The table below lists the band gap, surface energy, ionisation energy and electron affinity of 7 films that contain tellurium, as calculated with LDA in GPAW 26.7.0.

| crystal | crystal structure | film | band gap (eV) | surface energy (J/m²) | ionisation energy (eV) | electron affinity (eV) |
|---|---|---|---|---|---|---|
| Pt2TeSeS2(010) | Cm | 3.8 Å | 0.44 | 0.791 | 5.028 | 4.6 |
| Ge5Te4S(010) | Cm | 6.1 Å | 0.40 | 0.525 | 4.915 | 4.5 |
| Bi2TeO2(100) | I4/mmm | 3.9 Å | 0.82 | 0.522 | 4.893 | 4.1 |
| BiSb3Te4S2(010) | Cm | 8.3 Å | 0.83 | 0.404 | 5.127 | 4.3 |
| Ge2SnTe2Se(11-20) | P3m1 | 4.1 Å | 0.60 | 0.366 | 4.782 | 4.2 |
| ScIn3Te4(100) | I-42m | 8.3 Å | 0.60 | 0.248 | 5.266 | 4.7 |
| Hg2TeS(11-20) | R3m | 8.7 Å | 0.64 | 0.214 | 5.303 | 4.7 |

A larger electron affinity is usually accompanied by a higher ionisation energy in this table. Not every crystal fits. Pt2TeSeS2(010) has a larger electron affinity than BiSb3Te4S2(010) (4.6 eV against 4.3 eV), but a lower ionisation energy (5.028 eV against 5.127 eV).